Calculated gap between filled and empty levels and distance to the site's neighbours of point defects in crystals that contain caesium

The table below gives the gap between filled and empty levels and distance to the site's neighbours of 18 point defects in crystals that contain caesium, as calculated with PBEsol in VASP.

| crystal | crystal structure | defect | gap between filled and empty levels (eV) | mean distance to neighbours (Å) |
|---|---|---|---|---|
| Cs2NaYF6 | Fm-3m | Sc-doped, cell of 40 atoms | 7.118 | 2.033 |
| CsF | rock salt | K-doped, cell of 32 atoms | 5.353 | 2.806 |
| CsRbH2 | P4/mmm | K-doped, cell of 32 atoms | 2.102 | 3.081 |
| CsH | rock salt | K-doped, cell of 54 atoms | 2.062 | 2.964 |
| CsLaAsCl | R3m | Br-doped, cell of 28 atoms | 1.519 | 3.236 |
| Cs2InAgCl6 | Fm-3m | Ga-doped, cell of 40 atoms | 0.694 | 2.397 |
| CsClO3 | R3m | Te-doped, cell of 35 atoms | 0.468 | 1.855 |
| Cs2PbO3 | Cmcm | 8.33% N | 0.358 | 2.131 |
| CsRb3H4 | Pm-3m | Ba-doped, cell of 32 atoms | 0.000 | 2.715 |
| CsReO4 | I4_1/amd | Mo-doped, cell of 24 atoms | 0.000 | 1.773 |
| Cs2PdI6 | Fm-3m | Pt-doped, cell of 36 atoms | 0.000 | 2.676 |
| CsCdF3 | cubic perovskite | Ba-doped, cell of 40 atoms | 0.000 | 2.929 |
| CsBr | CsCl type | Te-doped, cell of 32 atoms | 0.000 | 3.775 |
| CsLaS2 | R-3m | As-doped, cell of 28 atoms | 0.000 | 3.025 |
| Cs2PtC2 | P-3m1 | Rh-doped, cell of 30 atoms | 0.000 | 1.962 |
| CsIO3 | R3m | 25% Si, −1.6% biaxial strain in the (0001) plane | 0.000 | 1.583 |
| Cs2MnS2 | Ibam | 25% P | 0.000 | 2.339 |
| Cs2AgSbCl6 | Fm-3m | S-doped, cell of 30 atoms | 0.000 | 2.423 |

The distance to the site's neighbours is largest for Te-doped CsBr (3.775 Å) and smallest for CsIO3 with 25% Si (1.583 Å). No clear tendency is found when the gap between filled and empty levels is compared with the distance to the site's neighbours in this set. A mean distance to the site's neighbours of 1.835 Å is found for the 4 crystals that contain oxygen, compared with 2.740 Å for the rest.